For 10 crystals that contain carbon, the volume per atom, formation energy and net spin moment per atom given here were calculated with PBE+U, using VASP. Unlike the other columns, the mean atomic mass comes from the formula alone and not from the calculations.

| crystal | structure | volume per atom (Å³) | formation energy (eV/atom) | mean atomic mass (u) | net moment per atom (μB) |
|---|---|---|---|---|---|
| CdCoC2O6 | R-3 | 10.79 | -1.721 | 29.14 | 0.300 |
| Cd3CoC4O12 | R-3 | 11.42 | -1.740 | 31.81 | 0.150 |
| LiMnCO4 | Pnma | 11.92 | -2.082 | 19.70 | 0.000 |
| BaNiC2O6 | C2/m | 12.46 | -2.151 | 31.60 | 0.000 |
| Gd2Rh9B4C2 | P6/mmm | 13.62 | -0.411 | 76.94 | 0.825 |
| Eu2Ni5C3 | P4/mbm | 13.86 | -0.113 | 63.34 | 1.393 |
| EuNi3C | Imma | 14.01 | -0.057 | 68.01 | 1.398 |
| CaCoCO4 | Ccc2 | 14.26 | -2.188 | 25.00 | 0.000 |
| SrNiCO4 | Ccc2 | 15.06 | -2.122 | 31.76 | 0.000 |
| MnTl2C2O6 | R-3 | 17.35 | -1.740 | 53.06 | 0.000 |

Averaged over the 7 crystals that contain oxygen, the net spin moment per atom is 0.064 μB, compared with 1.205 μB for the rest. The formation energy and the net spin moment per atom tend to rise together: a higher formation energy usually comes with a larger net spin moment per atom.